Values of defect formation energy and maximum gap near the Fermi level in oxygen interstitials

For 6 oxygen interstitials, we calculated the defect formation energy and maximum gap near the Fermi level with PBE, using GPAW 26.7.0. The results are collected in the table below.

```json
[
  {"crystal": "ZnO", "crystal structure": "rock salt", "defect": "O interstitial, cell of 33 atoms", "defect formation energy (eV)": 4.3, "max. gap near the Fermi level (eV)": 0.9},
  {"crystal": "SiC", "crystal structure": "P6_3mc", "defect": "O interstitial, −0.75% biaxial strain in the (0001) plane, cell of 33 atoms", "defect formation energy (eV)": 1.4, "max. gap near the Fermi level (eV)": 1.6},
  {"crystal": "Si3N4", "crystal structure": "P6_3/m", "defect": "O interstitial, cell of 29 atoms", "defect formation energy (eV)": 1.7, "max. gap near the Fermi level (eV)": 3.7},
  {"crystal": "Zr3HfO8", "crystal structure": "I-42m", "defect": "O interstitial, cell of 25 atoms", "defect formation energy (eV)": 1.9, "max. gap near the Fermi level (eV)": 4.0},
  {"crystal": "MgTe", "crystal structure": "wurtzite", "defect": "O interstitial, cell of 37 atoms", "defect formation energy (eV)": -1.3, "max. gap near the Fermi level (eV)": 1.8},
  {"crystal": "Mg2Cd2SeS3", "crystal structure": "Cmmm", "defect": "O interstitial, −1% biaxial strain in the (010) plane, cell of 33 atoms", "defect formation energy (eV)": -0.8, "max. gap near the Fermi level (eV)": 0.8}
]
```

Of all the entries, the O interstitial in Zr3HfO8 reaches the largest maximum gap near the Fermi level (4.0 eV), while the O interstitial in Mg2Cd2SeS3 has the smallest maximum gap near the Fermi level (0.8 eV). Knowing the defect formation energy of a crystal in this set says little about its maximum gap near the Fermi level. The defects considered here are neutral. Their energies are given for atoms exchanged with the pure elements.